Computed values of band gaps for crystals of space group I-4m2 that contain sulfur

The table lists the band gaps of 9 crystals of space group I-4m2 that contain sulfur, calculated with r2SCAN in the unnamed code. Structural relaxation preceded these calculations and was performed with PBE. The mean atomic mass is not a result of the calculations. It follows from the chemical formula.

| crystal | mean atomic mass (u) | band gap (eV) |
|---|---|---|
| Sc2GeTe2S2 | 68.8 | 0.55 |
| LaAgSO | 73.7 | 0.76 |
| ErAgSO | 80.8 | 0.00 |
| In2GeTe2S2 | 88.8 | 0.00 |
| ScAgSO | 50.2 | 0.62 |
| LuAgSO | 82.7 | 0.15 |
| YAgSO | 61.2 | 0.39 |
| GeBi2Te2S2 | 115.7 | 0.00 |
| GeAs2Te2S2 | 77.4 | 0.00 |

The band gap neither rises nor falls throughout the series ScAgSO 0.62 eV, YAgSO 0.39 eV, LaAgSO 0.76 eV, where a single element moves down its group. The band gap tends to fall as the mean atomic mass rises across the table. Although LaAgSO has a higher mean atomic mass than YAgSO (73.7 u and 61.2 u), its band gap of 0.76 eV is larger than the 0.39 eV of YAgSO.